# Crystals that contain nitrogen: net spin moment per atom and density of states near the Fermi level

SCAN calculations in VASP 6.6.1 supplied the net spin moment per atom and density of states near the Fermi level of the 9 crystals that contain nitrogen in the following table. Structural relaxation preceded these calculations and was done with PBE.

<table>
<tr><th>crystal</th><th>structure</th><th>net moment per atom (μB)</th><th>DOS within 0.2 eV of the Fermi level (states/eV per atom)</th></tr>
<tr><td>Hf2TiCrN4</td><td>P2/m</td><td>0.013</td><td>0.370</td></tr>
<tr><td>Hf2TiVN4</td><td>P2/m</td><td>0.213</td><td>0.237</td></tr>
<tr><td>Zr2HfCrN4</td><td>R3m</td><td>0.260</td><td>0.252</td></tr>
<tr><td>Nb2VCN2</td><td>P-3m1</td><td>0.315</td><td>0.637</td></tr>
<tr><td>TaCrN2</td><td>P3m1</td><td>0.373</td><td>0.382</td></tr>
<tr><td>HfCrCN</td><td>R3m</td><td>0.690</td><td>0.204</td></tr>
<tr><td>ZrHfCr2N4</td><td>Cmmm</td><td>0.733</td><td>0.323</td></tr>
<tr><td>Co2NCl</td><td>P3m1</td><td>0.981</td><td>0.950</td></tr>
<tr><td>TiCr3N4</td><td>Pm-3m</td><td>1.020</td><td>0.158</td></tr>
</table>

Whether the net spin moment per atom is high or low tells little about the density of states near the Fermi level of these crystals.